## Layer spacing, work function, energy above the bulk and band gap of sheets that contain tellurium

The table below lists the layer spacing, work function, energy above the bulk and band gap of 7 sheets that contain tellurium, all calculated with r2SCAN+rVV10 in the unnamed code.

\begin{tabular}{lrrrrr}
\hline
crystal & form & layer spacing (Å) & work function (eV) & energy above the bulk (J/m²) & band gap (eV) \\
\hline
ReWTeS3 & 2 layers & 6.308 & 3.995 & 0.39 & 0.00 \\
Ge2Te3 & 2 layers & 7.094 & 5.077 & 0.34 & 0.00 \\
Si2Te & 2 layers & 10.174 & 4.137 & 0.34 & 0.00 \\
MnGeTe3 & 2 layers & 6.875 & 5.119 & 0.35 & 0.00 \\
Zr2TiTe6 & 2 layers & 6.744 & 5.027 & 0.36 & 0.00 \\
CrTe2 & 3 layers & 6.233 & 5.555 & 0.51 & 0.00 \\
Ti2Te2C & 2 layers & 6.592 & 4.642 & 0.37 & 0.00 \\
\hline
\end{tabular}

There is a rough inverse trend. A higher energy above the bulk usually comes with a smaller layer spacing.